## Sheets that contain tellurium: mean nearest-neighbour distance, electron affinity and minimum direct gap

The table lists the mean nearest-neighbour distance, electron affinity and minimum direct gap of 12 sheets that contain tellurium, calculated with LAK in VASP 6.6.1.

\begin{tabular}{lrrr}
\hline
crystal & mean nearest-neighbour distance (Å) & electron affinity (eV) & minimum direct gap (eV) \\
\hline
GaTe & 2.619 & 3.7 & 2.0 \\
WTeSe & 2.619 & 3.6 & 1.3 \\
AlTe & 2.631 & 3.1 & 2.2 \\
W3MoTe8 & 2.746 & 3.7 & 1.1 \\
MoTe2 & 2.755 & 3.8 & 1.1 \\
SrBiTe2F & 2.820 & 4.6 & 0.8 \\
InTe & 2.887 & 3.9 & 1.7 \\
SbAsTe2Se & 2.934 & 4.2 & 1.0 \\
Sb2Te3 & 3.091 & 4.3 & 1.0 \\
PbSb2Te4 & 3.158 & 4.2 & 1.2 \\
Bi2Te3 & 3.163 & 4.4 & 1.5 \\
PbBi2Te4 & 3.206 & 4.3 & 1.5 \\
\hline
\end{tabular}

- A larger mean nearest-neighbour distance is mostly accompanied by a larger electron affinity.
- Compared with SrBiTe2F, PbSb2Te4 has a larger mean nearest-neighbour distance (3.158 Å against 2.820 Å), while its electron affinity is smaller (4.2 eV against 4.6 eV).
- For the subset of 3 crystals that contain bismuth, the mean electron affinity is 4.4 eV. For the remaining crystals it is 3.8 eV.